Calculations with EAM in LAMMPS 22 Jul 2025 gave the minimum optical phonon frequency, Young's modulus and bulk modulus listed here for 16 crystals of three elements.

\begin{tabular}{lrrr}
\hline
crystal & min. optical phonon at Γ (cm⁻¹) & Young's modulus (GPa) & bulk modulus (GPa) \\
\hline
Al4NiPt (I422) & 51.5 & 22 & 58.88 \\
Ti7CoCu8 (Pmm2) & 34.7 & 84 & 105.68 \\
Cu5AgPt2 (Cmmm) & 49.1 & 93 & 131.62 \\
TiAgPd2 (Pmmn) & 72.8 & 99 & 143.62 \\
Fe2CoAg (Pmmm) & 102.6 & 108 & 125.32 \\
AgAuPd2 (Pmm2) & 66.6 & 110 & 163.12 \\
AlAuPd6 (P4/mmm) & 85.4 & 116 & 166.04 \\
Al2CoPt2 (Imm2) & 79.3 & 149 & 173.16 \\
FeCo2Ni (I-4m2) & 190.2 & 152 & 161.07 \\
Co2NiPt (C2/m) & 105.0 & 156 & 193.62 \\
CoNiPt2 (Pmmm) & 73.0 & 168 & 223.67 \\
Fe2Ni5Pt (Pmm2) & 64.7 & 170 & 174.57 \\
CoNiCu2 (Pmmm) & 123.5 & 177 & 145.81 \\
Co2NiCu2 (Imm2) & 99.8 & 178 & 158.27 \\
Co2NiCu (Imm2) & 127.2 & 178 & 165.39 \\
Co2Ni5Pt (P4/mmm) & 112.8 & 190 & 189.43 \\
\hline
\end{tabular}

The Young's modulus is highest for Co2Ni5Pt (190 GPa) and lowest for Al4NiPt (22 GPa). Across the table, the Young's modulus tends to be higher in crystals whose minimum optical phonon frequency is higher. Fe2CoAg departs from this pattern relative to Fe2Ni5Pt. Its minimum optical phonon frequency is higher, 102.6 cm⁻¹ against 64.7 cm⁻¹, while its Young's modulus is lower, 108 GPa against 170 GPa. Averaged over the 10 crystals that contain cobalt, the Young's modulus is 154 GPa. For the rest it is 102 GPa.